Densities of states near the Fermi level of crystals that contain selenium

Here are 11 crystals that contain selenium, with their densities of states near the Fermi level as calculated with LDA using Elk 10.4.9. Before these calculations, the crystal structures had been relaxed with PBE+D3(BJ). Of all the numbers in the table, only the mean atomic mass is fixed by the formula instead of calculated.

```
crystal     structure  DOS within 0.2 eV of the Fermi level (states/eV per atom)  mean atomic mass (u)
SnSeS             R3m                                                       0.34                    77
TaWSe4          P-6m2                                                       0.42                   113
PtSnSe3S         P3m1                                                       0.16                    97
CuSe           P4/nmm                                                       0.67                    71
NbWSe2S2        P-6m2                                                       0.48                    83
HfPt2Te5Se       P3m1                                                       0.30                   143
Nb2Te3Se         P3m1                                                       1.05                   108
NbWSe2S2         P3m1                                                       0.47                    83
NbSe2        P6_3/mmc                                                       0.92                    84
Sn2TeSeS2        P3m1                                                       0.25                    85
ZrSnSe2S2          Pm                                                       0.20                    72
```

In this table, density of states near the Fermi level and mean atomic mass show no clear relation to each other. Nb2Te3Se tops the list for density of states near the Fermi level with 1.05 states/eV per atom, while PtSnSe3S comes last with 0.16 states/eV per atom.

Some of these crystals exist only on paper, and calculations of this kind cannot show which of them can be made.